The numbers in this table are calculated, not measured: minimum direct gap, density and mean nearest-neighbour distance for 6 crystals of space group P3m1, from r2SCAN+D3(BJ) runs in the unnamed plane-wave code. The mean atomic mass is not a calculated result. It follows directly from the formula.

| crystal | mean atomic mass (u) | minimum direct gap (eV) | density (g/cm³) | mean nearest-neighbour distance (Å) |
|---|---|---|---|---|
| Sn4TeS7 | 68.91 | 1.13 | 4.673 | 2.602 |
| Hf2Sn2SeS7 | 74.82 | 1.60 | 5.379 | 2.568 |
| MgZn2O3 | 33.84 | 1.72 | 4.809 | 1.963 |
| Ti2Sn2SeS7 | 53.05 | 0.33 | 4.089 | 2.508 |
| Ga8Se5S3 | 65.55 | 1.54 | 4.649 | 2.405 |
| Zr2Sn2SeS7 | 60.27 | 1.53 | 4.303 | 2.580 |

The minimum direct gap of MgZn2O3 is largest in the table at 1.72 eV, while that of Ti2Sn2SeS7 is smallest at 0.33 eV. Minimum direct gap and density tend to go up together here: where the minimum direct gap is larger, the density is mostly higher as well. Not every pair follows it. For MgZn2O3 the minimum direct gap is 1.72 eV and for Hf2Sn2SeS7 it is 1.60 eV, but the density of MgZn2O3 (4.809 g/cm³) is lower than that of Hf2Sn2SeS7 (5.379 g/cm³). Where only one element changes down a group, the minimum direct gap goes up every time: Ti2Sn2SeS7 0.33 eV, Zr2Sn2SeS7 1.53 eV, Hf2Sn2SeS7 1.60 eV.